# Outward shift of the neighbours and maximum shift of a host atom of point defects in crystals that contain gallium

For each of 13 point defects in crystals that contain gallium, the table shows the outward shift of the neighbours and maximum shift of a host atom. These figures were computed with PET-OMAD-S, using UPET 0.3.1.

| crystal | crystal structure | defect | mean outward shift of neighbours (Å) | max. shift of a host atom (Å) |
|---|---|---|---|---|
| Al5GaAs6 | Pmm2 | Ga-on-Al antisite (site 3 of 3), cell of 24 atoms | -0.001 | 0.00 |
| Li4GaAu2As | R3m | Au-on-Li antisite (next to 3 As, 4 Au, 3 Ga and 4 Li), cell of 32 atoms | 0.018 | 0.26 |
| AlGa2InO6 | R3 | Ga-on-Al antisite, cell of 40 atoms | 0.051 | 0.06 |
| Ti2GaC | P6_3/mmc | Ti-on-Ga antisite, cell of 32 atoms | 0.010 | 0.09 |
| Ga2SbP | R3m | Ga-on-Sb antisite (site 1 of 2), cell of 32 atoms | -0.143 | 0.16 |
| Ga3InAsP3 | P3m1 | Ga-on-As antisite, cell of 32 atoms | 0.005 | 0.06 |
| Ga3SbP2 | P3m1 | Sb-on-P antisite (site 2 of 2), cell of 24 atoms | 0.168 | 0.18 |
| YAl6GaN8 | Pm | Ga-on-Al antisite (site 1 of 6), cell of 32 atoms | 0.046 | 0.07 |
| Ga5In3As8 | Amm2 | Ga vacancy (site 1 of 3), cell of 31 atoms | -0.321 | 0.45 |
| AlGa2As3 | Imm2 | As-on-Ga antisite, cell of 30 atoms | 0.095 | 0.11 |
| GaInAs2 | P-4m2 | Ga-on-As antisite, +1.5% biaxial strain in the (001) plane, cell of 32 atoms | -0.035 | 0.08 |
| Al2Ga4As3P3 | Pm | Al-on-Ga antisite (next to 2 As and 2 P), cell of 24 atoms | 0.003 | 0.01 |
| AlGaInSb2P | C222_1 | Sb-on-P antisite, cell of 24 atoms | 0.190 | 0.22 |

The outward shift of the neighbours and the maximum shift of a host atom show no clear relation in this table. Among these crystals, the Sb-on-P antisite in AlGaInSb2P has the largest outward shift of the neighbours (0.190 Å) and the Ga vacancy in Ga5In3As8 the smallest outward shift of the neighbours (-0.321 Å).